Formation energy, mean nearest-neighbour distance and density of crystals of three elements

The following table contains calculated values of formation energy, mean nearest-neighbour distance and density for 9 crystals of three elements. The calculations were carried out in SevenNet 0.13.0 with SevenNet-0. It should be kept in mind that the mean atomic mass follows from the formula and is not a result of the calculations.

```
crystal    structure  mean atomic mass (u)  formation energy (eV/atom)  mean nearest-neighbour distance (Å)  density (g/cm³)
Co4GeBi        P-6m2                    86                       0.234                                 2.43             10.5
Ta2Si3Ge        Amm2                    86                      -0.265                                 2.71              9.2
TaWSi4          Pmma                    80                      -0.345                                 2.60              9.2
TiAuPd          Cmme                   117                      -0.555                                 2.72             11.8
Ca2InPd2        C2/c                    82                      -0.724                                 2.86              5.7
Zr4HfSe10       I4/m                    89                      -1.176                                 2.84              6.2
MgZn3O4           Cc                    36                      -1.772                                 1.99              4.8
TiHgO3          R-3c                    59                      -1.885                                 2.06              8.3
Mg2SnO4         Pbam                    33                      -2.263                                 2.05              4.8
```

The lowest formation energy in this set, -2.263 eV/atom, belongs to Mg2SnO4, and the highest formation energy, 0.234 eV/atom, belongs to Co4GeBi. In general, the formation energy tends to be higher where the density is higher. This is a tendency, not a strict rule. An exception to this tendency is formed by TiAuPd and Ta2Si3Ge. The density of TiAuPd is higher (11.8 g/cm³ against 9.2 g/cm³), yet its formation energy (-0.555 eV/atom) is lower than that of Ta2Si3Ge (-0.265 eV/atom). A second case of this kind is given by TiHgO3 and Ca2InPd2. The density is 8.3 g/cm³ for TiHgO3 and 5.7 g/cm³ for Ca2InPd2, so it is higher for TiHgO3. The formation energy, however, is -1.885 eV/atom for TiHgO3 and -0.724 eV/atom for Ca2InPd2, which means that it is lower for TiHgO3.